### Calculated band gaps of crystals that contain iodine

Here we list 7 crystals that contain iodine together with their band gaps. The values are results of PBE0@PBE calculations that we run in GPAW. The crystal structures used here are relaxed beforehand with PBE. The mean atomic mass needs no calculation, since the formula fixes it.

| crystal | mean atomic mass (u) | band gap (eV) |
|---|---|---|
| LaIO (P4/nmm) | 94 | 6.132 |
| In4Tl4IBr4Cl3 (I4mm) | 114 | 2.936 |
| AgI (rock salt) | 117 | 2.508 |
| Li2HIO (Pnma) | 32 | 6.068 |
| CsPbI3 (Pnma) | 144 | 3.930 |
| CsI (CsCl type) | 130 | 5.356 |
| CsRb3I2Br2 (I4/mmm) | 100 | 5.537 |

Most crystals that have a larger band gap show a lower mean atomic mass. Compare CsPbI3 with AgI: CsPbI3 has the larger band gap, 3.930 eV against 2.508 eV, while its mean atomic mass of 144 u is higher than the 117 u of AgI. The table places LaIO at one end of the band gap range, with 6.132 eV, and AgI at the other, with 2.508 eV.